# Table of substitution energy, change in volume per atom, maximum gap near the Fermi level and distance to the site's neighbours for hafnium-doped crystals

For 13 hafnium-doped crystals, the substitution energy, change in volume per atom, maximum gap near the Fermi level and distance to the site's neighbours were calculated with r2SCAN. The calculations were run in the unnamed plane-wave code, and the results are collected in the table.

| crystal | crystal structure | defect | substitution energy (eV) | change in volume (%) | max. gap near the Fermi level (eV) | mean distance to neighbours (Å) |
|---|---|---|---|---|---|---|
| CaF2 | fluorite | Hf-doped, cell of 24 atoms | 5.416 | -0.58 | 7.307 | 2.33 |
| MgO | rock salt | Hf-doped, cell of 54 atoms | 5.003 | 1.92 | 5.426 | 2.22 |
| LaN3O6 | R3m | Hf-doped, cell of 50 atoms | 3.133 | -5.67 | 2.396 | 2.30 |
| ZnTe | zinc blende | Hf-doped, cell of 32 atoms | 1.820 | 1.74 | 1.478 | 2.80 |
| LiZrAlPd | F-43m | Hf-doped, cell of 32 atoms | 0.159 | -0.25 | 0.893 | 2.73 |
| V3Bi3N8 | Pm | Hf-doped, cell of 28 atoms | -0.450 | 0.73 | 0.871 | 2.04 |
| Y3Sc2InN6 | P3m1 | Hf-doped, cell of 36 atoms | -0.440 | -1.31 | 0.804 | 2.25 |
| ScPtSb | half-Heusler | Hf-doped, cell of 48 atoms | 1.567 | 0.12 | 0.776 | 2.70 |
| Cu2ZnSnS4 | I-42m | Hf-doped, cell of 32 atoms | -2.985 | -0.11 | 0.575 | 2.41 |
| CuInS2 | I-42d | Hf-doped, cell of 32 atoms | -0.841 | 0.57 | 0.566 | 2.43 |
| YP5 | P2_1/m | Hf-doped, cell of 36 atoms | 1.669 | -2.61 | 0.346 | 2.84 |
| Cu2ZnSnSe4 | I-42m | Hf-doped, cell of 40 atoms | -2.225 | -0.26 | 0.233 | 2.54 |
| CdAs2 | I4_122 | Hf-doped, cell of 24 atoms | 0.942 | -0.94 | 0.224 | 2.65 |

Among the listed crystals, the substitution energy is highest for Hf-doped CaF2, at 5.416 eV, and lowest for Hf-doped Cu2ZnSnS4, at -2.985 eV. When the crystals are compared by maximum gap near the Fermi level, those with the larger values are mostly found to have a higher substitution energy too.

Hf-doped V3Bi3N8 and Hf-doped YP5 go against this. Although the maximum gap near the Fermi level of Hf-doped V3Bi3N8 (0.871 eV) is larger than that of Hf-doped YP5 (0.346 eV), a lower substitution energy is obtained for Hf-doped V3Bi3N8: -0.450 eV against 1.669 eV. A further exception is seen for Hf-doped Cu2ZnSnS4 and Hf-doped CdAs2, where Hf-doped Cu2ZnSnS4 has the larger maximum gap near the Fermi level (0.575 eV vs. 0.224 eV) while its substitution energy, -2.985 eV, is lower than that of Hf-doped CdAs2, 0.942 eV. Among the listed crystals, 3 contain copper. Their mean substitution energy is -2.017 eV, against 1.882 eV for the others. In the defect energies, the defects are neutral and the atoms are exchanged with the pure elements.